# Exercise: comparing volume per atom, static permittivity and refractive index across crystals that contain sulfur

Here we look at 10 crystals that contain sulfur. Their volume per atom, static permittivity and refractive index were calculated with r2SCAN, using the unnamed plane-wave code, and are collected in the table. The mean atomic mass in the table is simply derived from the formula of each crystal.

```
crystal,structure,mean atomic mass (u),volume per atom (Å³),static relative permittivity,long-wavelength refractive index
LiBS2,I-42d,20.5,14.76,8,2.26
Be4SeS3,P-43m,26.4,15.09,7,2.26
Zn3Be2SeS4,R3m,42.1,18.11,8,2.33
Sc2S3,C2/m,37.2,21.36,19,2.67
Ga2SiS,I-42d,49.9,21.52,14,3.20
BeCd2Se2S,I-4m2,70.6,23.44,10,2.43
Ca2AlAgS4,I-42m,42.9,25.96,7,2.06
YAuS2,R-3m,87.5,26.71,10,2.36
Tl3AsS3,R3m,112.0,27.67,22,2.87
Na2LiTaSe3S,Cm,62.9,38.80,3,1.61
```

- Crystals with a larger volume per atom mostly have a higher mean atomic mass as well.
- Check Na2LiTaSe3S and YAuS2 for yourself. Na2LiTaSe3S has the larger volume per atom (38.80 Å³, against 26.71 Å³ for YAuS2), yet its mean atomic mass (62.9 u) is lower than that of YAuS2 (87.5 u).
- Looking down the volume per atom column, the largest value belongs to Na2LiTaSe3S (38.80 Å³) and the smallest to LiBS2 (14.76 Å³).
- Averaged over the 3 crystals that contain beryllium, the volume per atom is 18.88 Å³, against 25.25 Å³ for the remaining crystals.